Below are the change in volume per atom and distance to the site's neighbours for 7 point defects in crystals that contain cadmium. I computed every value with PET-OMAD-S in UPET.

\begin{tabular}{lrrrr}
\hline
crystal & crystal structure & defect & change in volume (\%) & mean distance to neighbours (Å) \\
\hline
CdTe & wurtzite & 5.56\% Al & -0.579 & 2.660 \\
CdSnB4 & Pmmm & Al-doped, cell of 24 atoms & -2.564 & 2.592 \\
CdO & rock salt & H-doped, cell of 32 atoms & 0.188 & 2.374 \\
CdCu2SnS4 & I-42m & N-doped, cell of 32 atoms & -2.945 & 2.027 \\
Sr2Cd5Pt5 & Amm2 & 25\% Ba & 0.958 & 3.547 \\
SrCd & CsCl type & 25\% In & 0.945 & 3.446 \\
SrGa2CdPd & Cmme & Au-doped, cell of 30 atoms & -0.986 & 2.910 \\
\hline
\end{tabular}

The distance to the site's neighbours and the change in volume per atom tend to rise together in this table, although a few rows break the pattern. Compare Au-doped SrGa2CdPd and H-doped CdO. The distance to the site's neighbours of Au-doped SrGa2CdPd is larger (2.910 Å against 2.374 Å), and still its change in volume per atom is smaller (−0.986 % against 0.188 %). Averaged over the 3 crystals that contain strontium, the change in volume per atom is 0.306 %. For the rest it is −1.475 %.